### Computed net spin moments per atom of crystals that contain manganese

Gathered in the table are 16 crystals that contain manganese, together with their net spin moments per atom as calculated with VASP using r2SCAN. Before these calculations, all structures were relaxed using PBE+U. Mean atomic masses are included for reference and follow from the formulas rather than from any calculation. These calculations leave open whether each of the crystals can be made, and several of them have so far existed only on paper.

```
crystal,mean atomic mass (u),net moment per atom (μB)
SrVMn2O7 (Pmmn),33,0.64
NaMnF5 (C2/c),25,0.43
Mn4CdNi3O12 (Im-3),35,0.30
Rb4MnO3 (P-1),56,0.00
Mg2Nb2Mn2O9 (P-3c1),33,0.00
Li2MnNiO3 (P2_12_12_1),25,0.00
CsMnO2 (Cmce),55,1.00
Mn9Ag2O19 (C2/m),34,0.93
Rb2Mn3SnO9 (P6_3/m),40,0.60
CaMn3NiO8 (R-3m),30,0.85
Na2Nb2MnO7 (Cmcm),33,0.00
K2Mn3Ge5O14 (P-1),35,0.21
YMn3Cr4O12 (Im-3),33,1.20
MnFe4O7 (C2/c),33,0.00
SrVMn2O6 (C2/m),34,0.90
MnAgMo2O8 (P2/c),40,0.33
```

No consistent connection between the net spin moment per atom and the mean atomic mass emerges from these data.